We calculated the mean nearest-neighbour distance and density of 12 crystals of space group F-43m with MACE-MPA-0 in MACE 0.3.16. The table gives the values. The mean atomic mass in the table was not a result of the calculations but followed from the formula of each crystal.

```
crystal     mean atomic mass (u)  mean nearest-neighbour distance (Å)  density (g/cm³)
PrYAl4                      56.3                                 2.98             4.41
Na2CdSi                     46.6                                 3.00             3.74
MnCoNi2                     57.8                                 2.46             8.41
Mg2InPd                     67.5                                 2.89             6.04
Li2GaAu                     70.1                                 2.70             7.67
BaNaRePbO6                  65.0                                 2.15             7.44
SrCaNbFeO6                  37.2                                 2.17             4.81
AgPtRhBi                   153.7                                 2.88            13.87
BaCaYNbO6                   45.5                                 2.23             4.98
Zn2SeS                      60.4                                 2.40             4.57
BaNaCeNbO6                  48.9                                 2.24             5.24
HfTeS                      112.7                                 2.67             6.57
```

A higher density tended to go with a higher mean atomic mass in this set. Against this tendency, MnCoNi2 had a higher density than Mg2InPd (8.41 g/cm³ against 6.04 g/cm³) but a mean atomic mass that was lower (57.8 u against 67.5 u). Although the atoms of Mg2InPd were heavier, it was the less dense of the two because they took up more room, with a volume per atom of 18.561 Å³ against 11.416 Å³ for MnCoNi2. The highest density in the table was found for AgPtRhBi (13.87 g/cm³), the lowest density for Na2CdSi (3.74 g/cm³).

It should be kept in mind that calculations of this kind do not establish that every crystal here can be made. Some are known only on paper.